## Change in volume per atom, gap between filled and empty levels and distance to the site's neighbours across selenium-doped crystals

Here are 8 selenium-doped crystals, each with its change in volume per atom, gap between filled and empty levels and distance to the site's neighbours as calculated with HSE06 in the unnamed code.

| crystal | crystal structure | defect | change in volume (%) | gap between filled and empty levels (eV) | mean distance to neighbours (Å) |
|---|---|---|---|---|---|
| La3Au3Bi4 | I-43d | Se-doped, cell of 40 atoms | -0.48 | 0.0 | 2.9122 |
| CaTa4O11 | P6_322 | Se-doped, cell of 32 atoms | 2.48 | 3.1 | 2.5851 |
| SrZrO3 | Pnma | Se-doped, cell of 40 atoms | 3.68 | 4.2 | 2.5009 |
| Li2O | Pnma | Se-doped, cell of 48 atoms | 7.87 | 6.5 | 2.3414 |
| SiO2 | P3_221 | Se-doped, cell of 27 atoms | 6.44 | 5.5 | 2.2374 |
| Sc2Ge2O7 | C2/m | Se-doped, cell of 33 atoms | 2.50 | 4.7 | 2.2128 |
| ZnGa2O4 | spinel | Se-doped, cell of 28 atoms | 3.02 | 2.0 | 2.1766 |
| SiN2 | Pa-3 | Se-doped, cell of 48 atoms | 2.56 | 3.2 | 2.0544 |

The gap between filled and empty levels mostly goes up with the change in volume per atom. Se-doped ZnGa2O4 and Se-doped Sc2Ge2O7 are an exception. Se-doped ZnGa2O4 has a larger change in volume per atom than Se-doped Sc2Ge2O7 (3.02 % and 2.50 %), but a smaller gap between filled and empty levels (2.0 eV and 4.7 eV).